**Results for crystals with the fluorite structure: density and volume per atom**

The density and volume per atom given here for 11 crystals with the fluorite structure were obtained by calculation, with PBE as the method and VASP as the code. No calculation is needed for the mean atomic mass, since it follows from the formula alone.

```
crystal,density (g/cm³),volume per atom (Å³),mean atomic mass (u)
AuOs2,17.78,17.98,192.5
CaRe2,11.26,20.28,137.5
BaTa2,10.64,25.98,166.4
RhRu2,10.18,16.59,101.7
HfC2,8.97,12.50,67.5
HfBr2,7.70,24.32,112.8
CdSn2,6.64,29.15,116.6
SiSb2,5.74,26.19,90.5
GeCl2,3.29,24.12,47.8
SrCl2,3.01,29.19,52.8
KBe2,0.99,32.05,19.0
```

Looking at the volume per atom column, KBe2 stands at the top with 32.05 Å³, whereas HfC2, at 12.50 Å³, has the smallest volume per atom of the table. For most pairs of crystals in the table, the one whose density is higher has the smaller volume per atom. A counterexample appears with CaRe2 and HfC2: with 11.26 g/cm³ against 8.97 g/cm³, CaRe2 has the higher density, and still its volume per atom is larger, at 20.28 Å³ compared with 12.50 Å³. The atoms of CaRe2 take up more room than those of HfC2, yet CaRe2 is denser. The reason lies in their mass, since the mean atomic mass is 137.5 u for CaRe2 and only 67.5 u for HfC2, and density follows from mass divided by volume per atom. Likewise, BaTa2 has a higher density than GeCl2 (10.64 g/cm³ against 3.29 g/cm³), and still the volume per atom of BaTa2 is larger, with 25.98 Å³ compared with 24.12 Å³. Density is the mean atomic mass divided by the volume per atom, so a crystal with more room per atom can still be denser if its atoms are heavy enough. This is the case for BaTa2: its atoms average 166.4 u, while those of GeCl2 average 47.8 u.